# Crystals of space group I4/mmm compared by Debye temperature, basal-plane Drude plasma energy, maximum zone-centre phonon frequency without LO shift and shear modulus

For 8 crystals of space group I4/mmm, the Debye temperature, basal-plane Drude plasma energy, maximum zone-centre phonon frequency without LO shift and shear modulus were computed with PBEsol, using the unnamed code. The results are given in the table.

```
crystal  elastic Debye temperature (K)  basal-plane Drude plasma energy (eV)  max. phonon at Γ, no LO shift (cm⁻¹)  shear modulus (GPa)
HfH2                             286.0                                  4.02                               1374.75                35.34
Sc2GaC2                          625.2                                  4.34                                693.50                92.55
Ti3Ru2                           491.2                                  4.66                                330.76               103.28
Cu2PtRh                          313.4                                  5.82                                256.93                65.61
NbRu2                            355.8                                  6.70                                233.67                74.59
Zr2VN3                           673.5                                  6.96                                661.11               142.22
TaMo2                            397.0                                  7.39                                275.61               116.58
TaNb2                            261.8                                  8.57                                197.32                47.30
```

Crystals with a higher maximum zone-centre phonon frequency without LO shift mostly have a lower basal-plane Drude plasma energy, though this is a tendency and not a strict rule. Zr2VN3 and Cu2PtRh go against this trend. Zr2VN3 has the higher maximum zone-centre phonon frequency without LO shift of the two (661.11 cm⁻¹ against 256.93 cm⁻¹), yet its basal-plane Drude plasma energy (6.96 eV) is higher than that of Cu2PtRh (5.82 eV).